Status of the distance to the site's neighbours and change in volume per atom calculations for point defects in crystals that contain platinum

In this round I calculated distance to the site's neighbours and change in volume per atom for 16 point defects in crystals that contain platinum using UPET with PET-OMat-S, and I list the values here.

```
crystal      crystal structure                      defect  mean distance to neighbours (Å)  change in volume (%)
K2PtC2                   P-3m1  Co-doped, cell of 30 atoms                            1.904                 -0.41
CaPtB2O6                   R-3  Sb-doped, cell of 40 atoms                            2.015                  0.57
CoPtO2                    R-3m  Au-doped, cell of 28 atoms                            2.110                  4.93
Ni3PtSi2Ge2               Amm2                      25% Sb                            2.540                  4.07
Fe4CoNiPt2                Amm2                    12.5% Ga                            2.552                 -0.40
Fe5Ni4Pt                P4/mmm                      20% Mn                            2.560                  3.63
Fe4PdPt3                  Cmmm                    16.7% Ni                            2.644                 -2.29
ZrTiPt2Si2              Pmn2_1  Ga-doped, cell of 24 atoms                            2.676                  0.75
Fe2Ni3Pt3                 P4mm                    8.33% Au                            2.677                  1.87
AlCuPt2                 P4/mmm                      25% Si                            2.708                 -0.40
LiCdPt6                 P4/mmm  Ni-doped, cell of 32 atoms                            2.766                 -1.59
Fe2CoPt                   Pmm2  Ag-doped, cell of 24 atoms                            2.770                  0.59
Hg2Pt                   P4/mmm  Co-doped, cell of 24 atoms                            2.807                 -1.60
PtSn4                     Ccce                    16.7% Pd                            2.841                  0.09
Au3Pt               Cu3Au type  Zn-doped, cell of 32 atoms                            2.883                 -0.13
Ti6Al16Pt7               Fm-3m  Sn-doped, cell of 29 atoms                            2.891                  1.97
```

I looked for a trend between change in volume per atom and distance to the site's neighbours but found none that is clear in these data. Among these results, Co-doped K2PtC2 has the smallest distance to the site's neighbours (1.904 Å) and Sn-doped Ti6Al16Pt7 the largest distance to the site's neighbours (2.891 Å).